**Computed formation energy, volume per atom and density across crystals that contain lead**

Calculations with GPAW at the r2SCAN level have now been completed for 9 crystals that contain lead, and the table gives their formation energy, volume per atom and density. The column of mean atomic masses follows from each formula and needs no calculation.

| crystal | structure | formation energy (eV/atom) | volume per atom (Å³) | density (g/cm³) | mean atomic mass (u) |
|---|---|---|---|---|---|
| Si6GeSn2PbC6 | Pm | 0.374 | 14.97 | 5.3 | 47.36 |
| Si3Ge3PbC | P3m1 | 0.309 | 20.67 | 5.2 | 65.17 |
| Ga5GePb2 | P3m1 | 0.115 | 25.10 | 6.9 | 104.46 |
| Na2MgPb | P6_3/mmc | -0.257 | 28.36 | 4.1 | 69.37 |
| HgPb2Te3 | P-3m1 | -0.329 | 32.54 | 8.5 | 166.30 |
| Sr5Pb3 | I4/mmm | -0.456 | 36.49 | 6.0 | 132.46 |
| Pb3Se2S | Immm | -0.673 | 28.41 | 7.9 | 135.27 |
| BaPbPI | Pmm2 | -0.827 | 48.25 | 4.3 | 125.60 |
| HfTiPb2O6 | P4/mmm | -2.592 | 13.22 | 9.3 | 73.68 |

Where the mean atomic mass is higher, the volume per atom is usually larger too. The trend does not hold for HgPb2Te3 and BaPbPI. Although HgPb2Te3 has the higher mean atomic mass (166.30 u against 125.60 u), its volume per atom is smaller: 32.54 Å³ against 48.25 Å³. Taking the 3 crystals that contain germanium separately, their mean volume per atom is 20.25 Å³, and that of the others 31.21 Å³.